The values in the table come from PBEsol calculations in GPAW 26.7.0 and give the defect formation energy and gap between filled and empty levels of 6 point defects in crystals that contain hafnium.

```json
[
  {"crystal": "Hf2Sn2SeS7", "crystal structure": "Cm", "defect": "Se-on-S antisite (site 1 of 5), cell of 24 atoms", "defect formation energy (eV)": 0.4, "gap between filled and empty levels (eV)": 0.08},
  {"crystal": "HfPtSi", "crystal structure": "Pnma", "defect": "Pt-on-Si antisite, cell of 24 atoms", "defect formation energy (eV)": 1.6, "gap between filled and empty levels (eV)": 0.00},
  {"crystal": "HfSi4GeN8", "crystal structure": "I-4", "defect": "Ge-on-Si antisite, cell of 28 atoms", "defect formation energy (eV)": 2.3, "gap between filled and empty levels (eV)": 2.25},
  {"crystal": "HfSiGe2O8", "crystal structure": "Cmmm", "defect": "O vacancy (next to 1 Ge, 1 Hf and 1 Si), cell of 23 atoms", "defect formation energy (eV)": 4.5, "gap between filled and empty levels (eV)": 2.56},
  {"crystal": "HfSnO4", "crystal structure": "Cmmm", "defect": "O vacancy (next to 2 Hf and 1 Sn), cell of 23 atoms", "defect formation energy (eV)": 4.9, "gap between filled and empty levels (eV)": 2.14},
  {"crystal": "Ba3HfTi2O9", "crystal structure": "Cm", "defect": "O vacancy (site 1 of 6), cell of 29 atoms", "defect formation energy (eV)": 5.6, "gap between filled and empty levels (eV)": 0.00}
]
```

The defect formation energy ranges from 0.4 eV for the Se-on-S antisite in Hf2Sn2SeS7 to 5.6 eV for the O vacancy in Ba3HfTi2O9. In this table, the gap between filled and empty levels does not follow the defect formation energy in any clear way. The 3 crystals that contain oxygen have a mean defect formation energy of 5.0 eV, the others a mean of 1.4 eV. Each defect is neutral, and its energy counts the atoms it adds or removes against the pure elements.